For 9 crystals that contain aluminium, the table gives the band gap and formation energy, as calculated with PBE+D3(BJ) in SIESTA 5.4.2.

```
crystal,structure,band gap (eV),formation energy (eV/atom)
LaAlO3,R-3c,3.8,-3.4819
AlGa2N3,R3,2.5,-1.0130
AlInO3,R-3c,2.0,-2.3146
AlGa3P4,P-43m,1.6,-0.4457
Al2AsP,R3m,1.4,-0.5031
AlInSeS,Pm,1.2,-0.6613
Al3GaTeSe3,Cm,1.1,-0.5650
Al2GaInSb2As2,Pmm2,0.3,-0.1802
Al2In3Sb2As3,R3m,0.0,-0.1545
```

In most cases, the crystal with the higher formation energy has the smaller band gap. AlGa3P4 and AlInSeS go against this. AlGa3P4 has the higher formation energy (-0.4457 eV/atom against -0.6613 eV/atom), yet its band gap is larger: 1.6 eV against 1.2 eV. Formation energy: maximum -0.1545 eV/atom (Al2In3Sb2As3), minimum -3.4819 eV/atom (LaAlO3). Mean formation energy: -0.2793 eV/atom for the 3 crystals that contain arsenic, -1.4136 eV/atom for the rest.